**Calculated values for point defects in crystals that contain aluminium, substitution energy and distance to the site's neighbours**

For 10 point defects in crystals that contain aluminium we calculated the substitution energy and distance to the site's neighbours with PET-OMat-S, using UPET. The results are collected in the table below.

| crystal | crystal structure | defect | substitution energy (eV) | mean distance to neighbours (Å) |
|---|---|---|---|---|
| LiAlS2 | R3m | Sn-doped, cell of 28 atoms | 2.1 | 2.6635 |
| CaAl2O4 | P2_1/m | Sc-doped, cell of 28 atoms | 1.4 | 2.3711 |
| V3Al | Pm-3n | Pb-doped, cell of 32 atoms | 1.3 | 2.8239 |
| AlGa2As3 | Cm | Ge-doped, cell of 24 atoms | 1.3 | 2.5196 |
| Mg3AlPt2 | Fd-3m | Au-doped, cell of 24 atoms | 0.9 | 2.8777 |
| LiAl | I4_1/amd | Mg-doped, −0.75% biaxial strain in the (001) plane, cell of 32 atoms | 0.8 | 2.8038 |
| Al | I4/mmm | In-doped, cell of 36 atoms | 0.7 | 2.9522 |
| Al4Cu3 | C2/m | Cd-doped, cell of 35 atoms | 0.6 | 2.7915 |
| Al8SbAs7 | C2 | Ga-doped, cell of 32 atoms | 0.2 | 2.5303 |
| BaAlGe | P-6m2 | Ga-doped, +2.25% biaxial strain in the (0001) plane, cell of 24 atoms | −0.2 | 2.5976 |

- Comparing the distance to the site's neighbours column with the substitution energy column, we find no clear pattern between the two.
- The largest distance to the site's neighbours in the table belongs to In-doped Al, and the smallest distance to the site's neighbours belongs to Sc-doped CaAl2O4.
- Ge-doped AlGa2As3 and Ga-doped Al8SbAs7 are close in distance to the site's neighbours, at 2.5196 Å and 2.5303 Å, while their substitution energy differs noticeably: 1.3 eV for Ge-doped AlGa2As3, 0.2 eV for Ga-doped Al8SbAs7.